# Calculated outward shift of the neighbours and maximum gap near the Fermi level for titanium vacancies in crystals that contain oxygen

The table lists outward shift of the neighbours and maximum gap near the Fermi level for 9 titanium vacancies in crystals that contain oxygen. All values were calculated with PBE in VASP.

| crystal | crystal structure | defect | mean outward shift of neighbours (Å) | max. gap near the Fermi level (eV) |
|---|---|---|---|---|
| PbTiO3 | P4mm | Ti vacancy, cell of 29 atoms | 1.083 | 1.02 |
| Ti3VO8 | Pm | Ti vacancy (site 1 of 3), cell of 23 atoms | 0.313 | 1.13 |
| TiFeO3 | R3c | Ti vacancy, cell of 39 atoms | 0.197 | 0.86 |
| BaTiO3 | P6_3/mmc | Ti vacancy (site 2 of 2), cell of 29 atoms | 0.155 | 1.83 |
| NaTiSi2O6 | C2/c | Ti vacancy, cell of 39 atoms | 0.147 | 2.34 |
| BaSrTi2O6 | P4/mmm | Ti vacancy, cell of 29 atoms | 0.143 | 1.67 |
| SrTiO3 | Amm2 | Ti vacancy, cell of 29 atoms | 0.123 | 2.09 |
| Sr2TiO4 | Fmmm | Ti vacancy, −2% biaxial strain in the (110) plane, cell of 34 atoms | 0.122 | 2.55 |
| TiO2 | Fd-3m | Ti vacancy, cell of 23 atoms | -0.008 | 2.83 |

The maximum gap near the Fermi level and the outward shift of the neighbours tend to move in opposite directions. One exception involves the Ti vacancy in PbTiO3 and the Ti vacancy in TiFeO3. Of the two, the Ti vacancy in PbTiO3 has the larger maximum gap near the Fermi level, 1.02 eV to 0.86 eV. Its outward shift of the neighbours, at 1.083 Å, is larger than the 0.197 Å of the Ti vacancy in TiFeO3. Of all entries, the Ti vacancy in PbTiO3 has the largest outward shift of the neighbours (1.083 Å). The Ti vacancy in TiO2 has the smallest (-0.008 Å).